The table below lists 13 crystals of space group Cmm2 that contain iridium. For each crystal it gives the formation energy, lattice parameter b and lattice parameter a. All values were calculated with PBEsol in VASP.

| crystal | formation energy (eV/atom) | b (Å) | a (Å) |
|---|---|---|---|
| NbVIr2O8 | -1.79 | 6.69 | 6.61 |
| TaIr2RuO8 | -1.45 | 6.56 | 6.44 |
| VIr2RuO8 | -1.34 | 6.35 | 6.34 |
| Ir2RuWO8 | -1.24 | 6.52 | 6.42 |
| NaYCu5Ir5 | 0.02 | 8.95 | 5.10 |
| Al5Cu4Ir3 | -0.16 | 8.10 | 4.58 |
| Ni5Ir3 | 0.02 | 7.24 | 5.19 |
| NaYAu5Ir5 | 0.04 | 9.31 | 5.33 |
| Co5Ir3 | 0.05 | 7.20 | 5.17 |
| NaYAg5Ir5 | 0.18 | 9.35 | 5.32 |
| TaVIr2O8 | -1.82 | 6.68 | 6.59 |
| Cu5Ir3 | 0.10 | 7.52 | 5.22 |
| TiIr2WO8 | -1.77 | 6.74 | 6.65 |

Let us start with the lattice parameter a. TiIr2WO8 has the largest lattice parameter a in the table, at 6.65 Å. Al5Cu4Ir3 has the smallest, at 4.58 Å. There is a tendency in the table. Crystals with a higher formation energy generally show a smaller lattice parameter a. It holds for most crystals, but not necessarily for all. Be careful with this trend. For NaYAg5Ir5, the formation energy is 0.18 eV/atom and the lattice parameter a is 5.32 Å. For Al5Cu4Ir3, the formation energy is -0.16 eV/atom and the lattice parameter a is 4.58 Å. Here the higher formation energy comes with a lattice parameter a that is larger. Likewise, Cu5Ir3 and NaYCu5Ir5 do not fit the tendency. The formation energy of Cu5Ir3, 0.10 eV/atom, is higher than the 0.02 eV/atom of NaYCu5Ir5. Even so, Cu5Ir3 has the larger lattice parameter a. Its value is 5.22 Å, while NaYCu5Ir5 has 5.10 Å. Now split the table into two groups. 6 crystals contain oxygen. Their mean lattice parameter a is 6.51 Å. The remaining crystals have a mean lattice parameter a of 5.13 Å.